Computed formation energy, density of states near the Fermi level and volume per atom for crystals of space group P-6m2

This table holds formation energy, density of states near the Fermi level and volume per atom for 9 crystals of space group P-6m2. The calculations used PBE as implemented in VASP.

\begin{tabular}{lrrr}
\hline
crystal & formation energy (eV/atom) & DOS within 0.2 eV of the Fermi level (states/eV per atom) & volume per atom (Å³) \\
\hline
TaNb2C3 & -0.213 & 0.8 & 11.6 \\
CuAu2Sn & 0.014 & 0.3 & 20.4 \\
Pt2SeS & 0.027 & 0.6 & 18.0 \\
AlNi3Bi & -0.003 & 0.6 & 15.6 \\
SrSnP & -0.500 & 0.4 & 28.5 \\
NiRh5 & 0.058 & 1.9 & 13.6 \\
Cr3Fe3Sn2 & 0.186 & 0.7 & 14.2 \\
Ag2Hg & 0.084 & 0.3 & 19.8 \\
Cr3Fe3Ge2 & 0.011 & 0.9 & 12.1 \\
\hline
\end{tabular}

- The volume per atom is largest for SrSnP, with 28.5 Å³, and smallest for TaNb2C3, with 11.6 Å³.
- Where the volume per atom is larger, the density of states near the Fermi level is usually lower.
- Compare NiRh5 and TaNb2C3. NiRh5 has a larger volume per atom (13.6 Å³, against 11.6 Å³ for TaNb2C3), but a higher density of states near the Fermi level (1.9 states/eV per atom, against 0.8 states/eV per atom).